## Crystals of space group Pmm2: calculated minimum optical phonon frequency, mean nearest-neighbour distance and maximum zone-centre phonon frequency without LO shift

The table lists the minimum optical phonon frequency, mean nearest-neighbour distance and maximum zone-centre phonon frequency without LO shift of 16 crystals of space group Pmm2, calculated with SevenNet-l3i5 in SevenNet.

```
crystal      min. optical phonon at Γ (cm⁻¹)  mean nearest-neighbour distance (Å)  max. phonon at Γ, no LO shift (cm⁻¹)
MoTeO6                                -221.4                                 1.88                                   788
NaScZr2O6                              -84.8                                 2.08                                   760
VWCN                                   143.3                                 2.13                                   727
HfTiNb2O8                              -67.2                                 2.01                                   656
RuWCN                                 -319.5                                 2.14                                   656
ZrNbPb2O6                              -62.8                                 2.15                                   600
ZrNb2Pb3O9                             -39.4                                 2.18                                   573
TiTaW2Si4                               66.3                                 2.59                                   366
Si4Ge3Sn                                78.8                                 2.45                                   343
TaNb3As2P2                              66.2                                 2.59                                   341
Ni3Ru5Ge4                              -25.2                                 2.44                                   307
MnCoNi6                                126.7                                 2.46                                   302
TaNb3Sb2As2                             45.0                                 2.70                                   252
YSc3AlInAs6                             30.9                                 2.74                                   249
Ge7Sn                                   56.4                                 2.52                                   227
CuAg2Bi                                 17.4                                 2.84                                   145
```

There is a broad tendency for the mean nearest-neighbour distance to fall as the maximum zone-centre phonon frequency without LO shift rises, with some exceptions. TiTaW2Si4 does not follow this pattern: its maximum zone-centre phonon frequency without LO shift is higher than that of Ni3Ru5Ge4 (366 cm⁻¹ against 307 cm⁻¹), yet its mean nearest-neighbour distance is larger (2.59 Å against 2.44 Å). TaNb3As2P2 and MnCoNi6 also run against the trend: TaNb3As2P2 has the higher maximum zone-centre phonon frequency without LO shift (341 cm⁻¹ against 302 cm⁻¹), yet its mean nearest-neighbour distance of 2.59 Å is larger than that of MnCoNi6 (2.46 Å). In terms of mean nearest-neighbour distance, CuAg2Bi comes top with 2.84 Å and MoTeO6 bottom with 1.88 Å. In this table of phonon frequencies, negative entries represent imaginary frequencies and point to an instability of the structure in its present form.